**Results for crystals with the Heusler structure: bulk modulus, Debye temperature, Poisson's ratio and lattice parameter a**

For each of 14 crystals with the Heusler structure, the table lists the bulk modulus, Debye temperature, Poisson's ratio and lattice parameter a. These are computed values, obtained with PET-OMat-S as implemented in UPET 0.3.1.

```
crystal  bulk modulus (GPa)  elastic Debye temperature (K)  Poisson's ratio  a (Å)
Mn2CrSn               40.08                          314.9             0.09  6.066
Li2GdIn               40.58                          278.8             0.19  6.918
ZrFe2Sn              149.47                          442.0             0.23  6.240
KNa2Bi                15.62                          162.9             0.25  7.980
BeAlCo2              184.48                          633.3             0.26  5.476
KNa2P                 21.96                          276.8             0.27  7.269
AlFe2Sn              148.84                          434.9             0.28  5.995
MnGaCo2              198.47                          500.4             0.28  5.691
Al2NiRu              179.11                          494.5             0.30  5.890
MnCo2Ge              200.53                          471.4             0.31  5.736
Ti2NbPt              166.74                          332.5             0.33  6.364
FeCo2Si              185.48                          443.2             0.34  5.618
Al2NiAg              127.71                          323.7             0.37  6.090
NbV2W                195.97                          206.8             0.44  6.249
```

The highest bulk modulus in the table belongs to MnCo2Ge, at 200.53 GPa. The lowest belongs to KNa2Bi, at 15.62 GPa. If one sorts the crystals by bulk modulus, the lattice parameter a mostly moves the other way: a higher bulk modulus tends to come with a smaller lattice parameter a. One exception is Ti2NbPt. Its bulk modulus is higher than that of Mn2CrSn (166.74 GPa against 40.08 GPa), and still its lattice parameter a, at 6.364 Å, is larger than that of Mn2CrSn, at 6.066 Å. If we separate the 4 crystals that contain cobalt from the rest, their mean bulk modulus is 192.24 GPa, against 108.61 GPa for the rest.